Table of elastic constant C44 and Young's modulus for crystals of space group R-3m

This table contains calculated values of the elastic constant C44 and Young's modulus for 18 crystals of space group R-3m. The calculations were made with PET-OMat-S in UPET 0.3.1.

```
crystal	C44 (GPa)	Young's modulus (GPa)
TaB2	226.1	475
CoRu4	130.9	376
LuNbC2	167.8	367
NbCr4C5	155.8	351
Nb2Mo3	95.2	208
CoMoSi4	116.2	200
Li2Cr3SeO8	68.0	172
Cu4Ru	55.6	171
FeCo2Ni	40.8	147
Fe4CoNi2	43.2	131
AlInAu2O4	23.0	114
FeCuSi4	52.4	106
Pt4GeTe5	59.5	86
Pb5TeSe2S2	36.8	60
Ni3Bi3S8	21.9	59
Zr2Ta3	13.1	50
ZnPbTe2	13.4	28
Y2AlAg5	6.2	21
```

A Young's modulus of 475 GPa is calculated for TaB2, the highest value in the table. The lowest, 21 GPa, belongs to Y2AlAg5. A tendency is seen for the Young's modulus to be higher in crystals whose elastic constant C44 is higher. This does not hold for Pt4GeTe5 and FeCo2Ni. The elastic constant C44 of Pt4GeTe5 is higher, 59.5 GPa against 40.8 GPa, while its Young's modulus is lower, 86 GPa against 147 GPa. The mean Young's modulus is 309 GPa for the 3 crystals that contain niobium and 146 GPa for all others in the table.